This table covers 7 crystals of space group R-3m. It shows densities of states near the Fermi level. These were computed with r2SCAN+rVV10, using VASP. The atomic positions and cells were first relaxed with PBEsol. Mean atomic mass comes from the formula alone. No calculation is needed.

\begin{tabular}{lrr}
\hline
crystal & DOS within 0.2 eV of the Fermi level (states/eV per atom) & mean atomic mass (u) \\
\hline
NaAg4P2 & 0.25 & 73.77 \\
Hf4CN3 & 0.26 & 96.00 \\
NaAg4Sb2 & 0.28 & 99.71 \\
NaAg4Bi2 & 0.28 & 124.63 \\
NaAg4As2 & 0.29 & 86.33 \\
NiRuSi4 & 0.33 & 45.35 \\
NaAg4Sn2 & 0.37 & 98.84 \\
\hline
\end{tabular}

NaAg4Sn2 has the highest density of states near the Fermi level, at 0.37 states/eV per atom. NaAg4P2 has the lowest, at 0.25 states/eV per atom. Sorting by density of states near the Fermi level gives no clear order in mean atomic mass. The two look unrelated in this set.